# Crystals that contain oxygen: minimum direct gaps

Below are 13 crystals that contain oxygen. The minimum direct gaps in the table come from HSE06@PBE calculations run in GPAW. The crystal structures were relaxed with PBEsol beforehand, and these calculations use those geometries. The mean atomic mass follows from the formula alone and was not computed.

| crystal | structure | mean atomic mass (u) | minimum direct gap (eV) |
|---|---|---|---|
| K2Na2Br2O | I4/mmm | 42.9 | 2.68 |
| BaCaZrHfO6 | Pmmm | 54.3 | 5.34 |
| CsLiTa2O6 | P4/mmm | 59.8 | 3.78 |
| Cs2CdS2O6 | R-3m | 48.9 | 5.19 |
| WSiGe2O8 | C2 | 40.4 | 2.97 |
| PdSeO4 | C2/c | 41.6 | 3.26 |
| MgZn2O3 | Imm2 | 33.8 | 3.26 |
| MgTaNbO6 | P-42_1m | 43.8 | 4.38 |
| Sr2HfSnO6 | Fm-3m | 56.8 | 5.85 |
| BaSrHf2O6 | I-42m | 67.8 | 5.74 |
| ZrHfSi2Ge4O16 | C2/m | 36.3 | 3.68 |
| Ba2BiSbO6 | C2/m | 70.1 | 3.79 |
| Y3TaO7 | C222_1 | 50.9 | 5.72 |

Sr2HfSnO6 has the largest minimum direct gap in the table at 5.85 eV, and K2Na2Br2O the smallest minimum direct gap at 2.68 eV. There is a tendency for the minimum direct gap to be larger where the mean atomic mass is higher.

An exception to this is Ba2BiSbO6 compared with Y3TaO7. Its mean atomic mass is higher (70.1 u against 50.9 u), and still its minimum direct gap (3.79 eV) is smaller than that of Y3TaO7 (5.72 eV). The comparison of K2Na2Br2O with ZrHfSi2Ge4O16 likewise goes against the trend. The mean atomic mass of K2Na2Br2O is higher (42.9 u vs. 36.3 u), yet the minimum direct gap of K2Na2Br2O is smaller (2.68 eV vs. 3.68 eV). Of these crystals, 4 contain hafnium. Their mean minimum direct gap is 5.15 eV, while the others have a mean of 3.89 eV.